Here we compare 11 point defects in crystals that contain iridium. For each, the table gives the density of states near the Fermi level, distance to the site's neighbours and change in volume per atom. These were calculated with r2SCAN, using VASP.

```
crystal	crystal structure	defect	DOS within 0.4 eV of the Fermi level (states/eV per atom)	mean distance to neighbours (Å)	change in volume (%)
TaIrO4	Pmn2_1	25% Sb	0.3	2.2318	2.625
BaIr2B2	I4/mmm	O-doped, cell of 25 atoms	0.3	2.3974	2.215
Ir	fcc	6.25% Ag	0.9	2.7745	1.042
Ir2Si3	P-3m1	Ge-doped, cell of 30 atoms	0.2	2.5510	0.773
Ir3Si	I4/mcm	12.5% Ge	0.6	2.5608	0.508
PtIrMo6	Pm-3	Au-doped, cell of 32 atoms	1.0	2.8051	0.398
PtIr	R-3m	Ag-doped, cell of 32 atoms	1.2	2.7761	0.261
LiGa2Ir	Heusler	Ge-doped, cell of 32 atoms	0.4	2.5896	0.257
Al8Cu3Ir	C222	12.5% Zn	0.3	2.9321	-0.138
PtIr7	Cmmm	Ga-doped, cell of 32 atoms	1.0	2.7179	-0.245
Nb3Ir	Pm-3n	W-doped, cell of 32 atoms	0.7	2.9744	-0.409
```

The distance to the site's neighbours is largest for W-doped Nb3Ir (2.9744 Å). It is smallest for TaIrO4 with 25% Sb (2.2318 Å). The distance to the site's neighbours and the change in volume per atom tend to move in opposite directions. A larger distance to the site's neighbours mostly comes with a smaller change in volume per atom. Compare Au-doped PtIrMo6 with Ga-doped PtIr7. The distance to the site's neighbours of Au-doped PtIrMo6 is larger, 2.8051 Å against 2.7179 Å. But the change in volume per atom of Au-doped PtIrMo6 is larger, 0.398 % against -0.245 %. Ir with 6.25% Ag and Ir3Si with 12.5% Ge give another counterexample. Here Ir with 6.25% Ag has a larger distance to the site's neighbours than Ir3Si with 12.5% Ge, at 2.7745 Å versus 2.5608 Å. But the change in volume per atom of Ir with 6.25% Ag is larger, at 1.042 % versus 0.508 %.